## Results for crystals of space group R3 that contain lead: lattice parameter a and band gap

For 7 crystals of space group R3 that contain lead, the table gives the lattice parameter a and band gap, all calculated in VASP 6.6.1 at the LDA level.

| crystal | a (Å) | band gap (eV) |
|---|---|---|
| La2SnPbO6 | 5.970 | 2.5 |
| HfPbBi2O6 | 5.959 | 2.1 |
| SnPbBi2O6 | 5.969 | 2.0 |
| TiPbBi2O6 | 5.853 | 1.9 |
| Fe3RuPb4 | 7.649 | 0.0 |
| Ru2SnPbO6 | 5.642 | 0.0 |
| Fe4Si3Pb | 6.432 | 0.0 |

There is no clear connection between the band gap and the lattice parameter a for these crystals. On average, the band gap is 2.0 eV for the 3 crystals that contain bismuth and 0.6 eV for the rest.